This screening covered 9 crystals that contain oxygen. Their density and mean nearest-neighbour distance were computed with r2SCAN+D3(BJ) in VASP 6.6.1 and are collected in the table.

```
crystal	density (g/cm³)	mean nearest-neighbour distance (Å)
PbO2 (rutile)	9.414	2.160
BaPb3O4 (Pm)	8.846	2.267
Gd2CuO4 (I4/mmm)	8.305	2.125
BaCaSn2O6 (Fm-3m)	6.304	2.202
Sr2CuBr2O2 (I4/mmm)	5.249	2.472
NiO2 (P6_3mc)	5.167	1.861
MgZrO3 (P4mm)	3.894	2.009
CO2 (R-3c)	1.803	1.167
CO2 (Pbcn)	1.762	1.167
```

In this set, a higher density generally comes with a larger mean nearest-neighbour distance, although the relation is not strict. Compare PbO2 and Sr2CuBr2O2. The density of PbO2 (9.414 g/cm³) is higher than that of Sr2CuBr2O2 (5.249 g/cm³), but the mean nearest-neighbour distance of PbO2 (2.160 Å) is smaller than that of Sr2CuBr2O2 (2.472 Å). Compare Sr2CuBr2O2 (density 5.249 g/cm³, mean nearest-neighbour distance 2.472 Å) with NiO2 (density 5.167 g/cm³, mean nearest-neighbour distance 1.861 Å). The density nearly agrees, while the mean nearest-neighbour distance does not.